# Table of mean nearest-neighbour distance, formation energy and density for crystals of four elements

Calculated mean nearest-neighbour distance, formation energy and density are given here for 13 crystals of four elements. The method is LDA, and the program is VASP 6.6.1. No calculation enters the mean atomic mass. It is fixed by the composition.

```
crystal            mean nearest-neighbour distance (Å)  formation energy (eV/atom)  density (g/cm³)  mean atomic mass (u)
Ta2VPO10 (Pm)                                    1.748                      -2.691             6.78                 43.13
AlInCu2O4 (P-3m1)                                1.873                      -1.809             6.05                 41.61
ScGaInN3 (P2_1)                                  1.991                      -0.962             5.68                 45.25
Li2TaSbN4 (C2/m)                                 2.120                      -0.706             7.39                 46.58
Ca2ScTaO6 (Fm-3m)                                2.127                      -3.470             5.36                 40.21
Y2Sc4InN7 (Cm)                                   2.234                      -1.877             5.64                 40.75
Si7Ge7SnC (R3m)                                  2.254                       0.147             4.33                 52.23
WMoSeS3 (P3m1)                                   2.408                      -0.944             7.12                 75.82
Si4Ge6SnPb (C222)                                2.450                       0.119             5.12                 72.84
NaAg2BiS4 (I-42m)                                2.494                      -0.289             4.88                 71.99
VReTe2S2 (P-6m2)                                 2.519                      -0.461             8.30                 92.75
BaCuTeF (P4/nmm)                                 2.606                      -2.050             6.79                 86.87
CsKCdSe2 (P-4m2)                                 2.957                      -0.657             4.48                 88.47
```

The mean nearest-neighbour distance is largest for CsKCdSe2 (2.957 Å). It is smallest for Ta2VPO10 (1.748 Å). The table shows a tendency. As the mean atomic mass grows, the mean nearest-neighbour distance mostly grows as well. Compare Ta2VPO10 with Ca2ScTaO6. The mean atomic mass of Ta2VPO10 is higher: 43.13 u against 40.21 u. The mean nearest-neighbour distance of Ta2VPO10 is smaller: 1.748 Å against 2.127 Å. ScGaInN3 and Y2Sc4InN7 likewise run against the tendency. The mean atomic mass of ScGaInN3, 45.25 u, is higher than that of Y2Sc4InN7, 40.75 u. The mean nearest-neighbour distance of ScGaInN3, 1.991 Å, is still smaller than that of Y2Sc4InN7, 2.234 Å.

Measured volumes are usually a little larger than those from LDA. Densities from LDA are thus slightly high.